Calculated minimum optical phonon frequency and mean nearest-neighbour distance of crystals of four elements

For this report I calculated the minimum optical phonon frequency and mean nearest-neighbour distance of 11 crystals of four elements with rigid-ion Morse, using LAMMPS, and the results are collected in the table. I added the mean atomic mass for comparison. It is taken from the formula and is not an output of the calculations.

```
crystal,structure,mean atomic mass (u),min. optical phonon at Γ (cm⁻¹),mean nearest-neighbour distance (Å)
TiSi2SnO8,Pmmm,29,-201.9,1.87
Li2MgZrO4,I-4m2,24,-154.7,2.09
ZnCoSiO4,Imma,31,-143.8,1.85
Sr7CaSn8O24,Pm-3m,50,-121.8,2.20
Si2GeSnO8,Cmmm,31,-121.8,1.84
Al2SiGeO7,Cm,24,-74.0,1.68
BaCa2Sn3O9,P4/mmm,48,-45.1,2.18
SrCaSn2O6,Amm2,46,-30.0,2.17
SiGeSn2O8,P-4m2,39,26.9,1.71
Sr3ZrTi2O9,Cmmm,40,96.5,2.12
Li2MgGeO4,C2/m,22,193.3,1.95
```

Of all the crystals in the table, Li2MgGeO4 has the highest minimum optical phonon frequency (193.3 cm⁻¹) and TiSi2SnO8 the lowest (-201.9 cm⁻¹). The minimum optical phonon frequency and the mean atomic mass do not seem to be related in any clear way here.

A note on reading the table: I wrote imaginary frequencies with a minus sign, so any negative value means the structure is unstable in this form.